The following 8 sheets that contain selenium are shown with effective electron mass, band gap, effective hole mass and energy above the bulk. The calculations used r2SCAN+rVV10 and were run in VASP.

| crystal | form | electron mass (mₑ) | band gap (eV) | hole mass (mₑ) | energy above the bulk (J/m²) |
|---|---|---|---|---|---|
| Sb4Te3Se3 | 2 layers | 0.132 | 0.3 | 0.218 | 0.3 |
| SnSe | 3 layers | 0.181 | 1.1 | 0.209 | 0.5 |
| SiSeS | 3 layers | 0.257 | 0.6 | 0.402 | 0.3 |
| Ge5Sn3Se4S4 | 2 layers | 0.319 | 0.6 | 0.442 | 0.5 |
| WSeS | 2 layers | 0.325 | 1.1 | 1.226 | 0.4 |
| SnSeS | 5 layers | 0.350 | 0.5 | 0.421 | 0.3 |
| Sn2SeS3 | single layer | 0.352 | 1.4 | 0.466 | 0.3 |
| Ag2WSe4 | 2 layers | 0.675 | 1.2 | 0.544 | 0.3 |

Most pairs of crystals follow one pattern. The one with the larger effective hole mass also has the larger effective electron mass. Not every pair fits. For WSeS the effective hole mass is 1.226 mₑ, for Sn2SeS3 it is 0.466 mₑ, so WSeS has the larger effective hole mass. Its effective electron mass, 0.325 mₑ, is still smaller than that of Sn2SeS3, 0.352 mₑ. Ag2WSe4 has the largest effective electron mass in the table, 0.675 mₑ. Sb4Te3Se3 has the smallest effective electron mass, 0.132 mₑ.